**Ionisation energy, band gap and mean nearest-neighbour distance for a set of films that contain antimony**

Below are the ionisation energy, band gap and mean nearest-neighbour distance of 12 films that contain antimony. All values come from LDA calculations run in SIESTA.

| crystal | crystal structure | film | ionisation energy (eV) | band gap (eV) | mean nearest-neighbour distance (Å) |
|---|---|---|---|---|---|
| ZnSnSb2(11-20) | R3m | 4.4 Å | 4.891 | 0.50 | 2.66 |
| Al2Ga4Sb3As3(11-20) | – | 8 Å, Sb at the surface | 4.626 | 0.56 | 2.47 |
| VGe2Sb(11-20) | R3m | 3.6 Å | 4.871 | 0.29 | 2.41 |
| GaInSb2(11-20) | P3m1 | 11.1 Å | 4.733 | 0.84 | 2.67 |
| BaCd2Sb2(10-11) | – | 7 Å, Ba at the surface | 3.958 | 0.61 | 2.91 |
| GaInBiSb(11-20) | R3m | 4.5 Å | 4.681 | 0.94 | 2.69 |
| ZnSiSb2(11-20) | P3m1 | 4.3 Å | 5.160 | 0.84 | 2.51 |
| K5Ba2Sb3(100) | I4/mmm | 11.6 Å | 2.009 | 0.35 | 3.41 |
| GaSb(110) | zinc blende | 12.8 Å | 4.556 | 0.44 | 2.63 |
| SrCd2Sb2(10-11) | – | 7 Å, Sr at the surface | 4.340 | 0.63 | 2.92 |
| Ca4SbPO(100) | I4mm | 4.5 Å | 2.304 | 1.66 | 2.47 |
| CaZn2Sb2(11-20) | P-3m1 | 4.4 Å | 4.737 | 1.46 | 2.71 |

Ranked by band gap, Ca4SbPO(100) stands at the top with 1.66 eV and VGe2Sb(11-20) at the bottom with 0.29 eV. Across these crystals, band gap does not follow mean nearest-neighbour distance in any obvious way. The mean nearest-neighbour distance of ZnSiSb2(11-20) (2.51 Å) is close to that of Ca4SbPO(100) (2.47 Å), but the band gap is not: 0.84 eV compared with 1.66 eV.